Each of the 17 crystals that contain indium in the table was calculated with PBEsol in VASP 6.6.1, and the columns give the volume per atom, effective hole mass and effective electron mass that came out.

| crystal | structure | volume per atom (Å³) | hole mass (mₑ) | electron mass (mₑ) |
|---|---|---|---|---|
| InCdSbS4 | I-4 | 26.26 | 0.65 | 0.593 |
| In2Cu3RhO6 | C2/m | 12.96 | 1.19 | 0.586 |
| InBiO3 | R32 | 14.63 | 1.29 | 0.464 |
| LuInSi2O7 | C2 | 12.29 | 2.75 | 0.440 |
| YSc2InO6 | R32 | 12.29 | 0.70 | 0.415 |
| Sc2In2BN5 | R3m | 10.58 | 0.69 | 0.353 |
| Sc3GaIn3N7 | R3m | 11.53 | 0.46 | 0.323 |
| InSi2SbO8 | I-4m2 | 10.76 | 2.44 | 0.290 |
| Al9GaIn2N12 | P31m | 11.32 | 0.68 | 0.266 |
| Al2Ga5InN8 | I-4m2 | 11.62 | 0.44 | 0.184 |
| Al2GaIn2N5 | Cm | 12.45 | 0.93 | 0.157 |
| Zn2AlInP2S2 | R3m | 21.16 | 0.29 | 0.154 |
| ZnIn2Se2S2 | Cmm2 | 24.97 | 0.30 | 0.141 |
| Al3InSb3As | R3m | 28.84 | 0.15 | 0.141 |
| Al3GaInSb5 | Pm | 30.18 | 0.12 | 0.129 |
| AlIn2N3 | Cm | 13.69 | 0.24 | 0.094 |
| Al2GaIn5N8 | Cm | 13.57 | 0.27 | 0.091 |

Sorted from the largest effective electron mass to the smallest effective electron mass, the list starts with InCdSbS4 at 0.593 mₑ and ends with Al2GaIn5N8 at 0.091 mₑ. A larger effective electron mass is usually found in the crystals with a larger effective hole mass, although not in every case.

An example that breaks the trend is InSi2SbO8, which has a larger effective hole mass than InCdSbS4 (2.44 mₑ and 0.65 mₑ) but an effective electron mass that is smaller (0.290 mₑ and 0.593 mₑ). If we split the table into the 8 crystals that contain aluminium and the rest, the mean effective electron mass comes out at 0.152 mₑ and 0.401 mₑ respectively.